For 12 crystals of two elements I computed the elastic constant C44, elastic constant C12, Poisson's ratio and longitudinal speed of sound using rSCAN as implemented in GPAW. The values are collected below.

```
crystal	structure	C44 (GPa)	C12 (GPa)	Poisson's ratio	longitudinal speed of sound (km/s)
TlBr	rock salt	2.55	7.1	0.35	2.11
LaZn	CsCl type	36.65	37.3	0.27	3.64
TlCl	rock salt	2.55	9.3	0.37	2.29
BaCl2	fluorite	10.69	21.1	0.32	3.78
AlNi	CsCl type	130.85	151.6	0.30	6.82
TlI	rock salt	2.62	4.0	0.32	1.98
AlN	rock salt	337.05	182.4	0.17	12.05
PbTe	rock salt	15.65	5.9	0.24	3.11
BaTe	rock salt	12.20	9.2	0.25	3.30
InAs	zinc blende	38.73	44.1	0.28	4.15
RbI	rock salt	3.08	2.5	0.28	2.28
InN	rock salt	135.62	134.0	0.26	6.24
```

On the whole, the elastic constant C44 is higher where the longitudinal speed of sound is higher. BaCl2 does not fit this: its longitudinal speed of sound is higher than that of PbTe (3.78 km/s against 3.11 km/s), yet its elastic constant C44 is lower (10.69 GPa against 15.65 GPa).